Calculated substitution energy, distance to the site's neighbours, density of states near the Fermi level and change in volume per atom of lead-doped crystals

The table lists the substitution energy, distance to the site's neighbours, density of states near the Fermi level and change in volume per atom of 8 lead-doped crystals, calculated with PBEsol in the unnamed plane-wave code.

\begin{tabular}{lrrrrrr}
\hline
crystal & crystal structure & defect & substitution energy (eV) & mean distance to neighbours (Å) & DOS within 0.4 eV of the Fermi level (states/eV per atom) & change in volume (\%) \\
\hline
Mn3Sn & P6\_3/mmc & Pb-doped, cell of 24 atoms & 1.3 & 2.74 & 1.097 & 0.888 \\
Ru7Mo & Cmm2 & Pb-doped, cell of 32 atoms & 2.1 & 2.77 & 0.814 & 1.456 \\
LaIrGe & I4\_1md & Pb-doped, cell of 30 atoms & 1.1 & 2.68 & 0.704 & 1.925 \\
Pt2WMo & Pmm2 & Pb-doped, cell of 32 atoms & 2.4 & 2.85 & 0.639 & 1.554 \\
Ta2Si & I4/mcm & Pb-doped, cell of 24 atoms & 3.6 & 3.06 & 0.585 & 1.643 \\
Ni2Pt2SiGe3 & Pm & Pb-doped, cell of 32 atoms & 4.3 & 2.81 & 0.386 & 3.620 \\
Si2GeSn & P-6m2 & Pb-doped, cell of 32 atoms & 0.7 & 2.63 & 0.133 & 0.550 \\
Ga4SbAs2N & Pmm2 & Pb-doped, cell of 32 atoms & 0.2 & 2.62 & 0.085 & 2.490 \\
\hline
\end{tabular}

The distance to the site's neighbours of Pb-doped Ta2Si, 3.06 Å, is the largest in the table, and that of Pb-doped Ga4SbAs2N, 2.62 Å, is the smallest. The substitution energy and the distance to the site's neighbours tend to increase together across the table. A counterexample is Pb-doped Ni2Pt2SiGe3, whose substitution energy of 4.3 eV is higher than the 2.4 eV of Pb-doped Pt2WMo, while its distance to the site's neighbours, 2.81 Å, is smaller than the 2.85 Å found for Pb-doped Pt2WMo. All defects are taken as neutral, with energies for atoms exchanged with the pure elements.